Here we collect calculated values of the volume per atom, formation energy and band gap for 11 crystals of space group Cmc2_1. Every value comes from PBE calculations run in GPAW.

| crystal | volume per atom (Å³) | formation energy (eV/atom) | band gap (eV) |
|---|---|---|---|
| Ge3N2O3 | 11.23 | −0.7211 | 0.93 |
| MgTi2O5 | 11.67 | −2.9605 | 2.80 |
| SrMgF4 | 13.95 | −3.6929 | 6.69 |
| Zn3SO2 | 14.52 | −1.1788 | 1.25 |
| NiAs | 14.53 | −0.2788 | 0.00 |
| Hf2N2O | 20.59 | −1.9634 | 3.28 |
| Al2InP3 | 22.52 | −0.5068 | 1.83 |
| Ag2GeS3 | 23.00 | −0.2317 | 0.37 |
| Si5Sn | 24.19 | 0.1828 | 0.29 |
| Na2GeS3 | 25.77 | −0.8449 | 2.24 |
| HfSiTe4 | 30.67 | −0.4330 | 0.47 |

Of the crystals listed, SrMgF4 has the largest band gap (6.69 eV) and NiAs the smallest (0.00 eV). As a general trend, a crystal with a higher formation energy tends to have a smaller band gap. Compare Hf2N2O with MgTi2O5. The formation energy is −1.9634 eV/atom for Hf2N2O and −2.9605 eV/atom for MgTi2O5, so Hf2N2O has the higher formation energy, but its band gap is larger: 3.28 eV against 2.80 eV.

With PBE, calculated band gaps tend to fall below the measured values. Keep in mind that PBE usually overestimates volumes slightly and therefore underestimates densities slightly.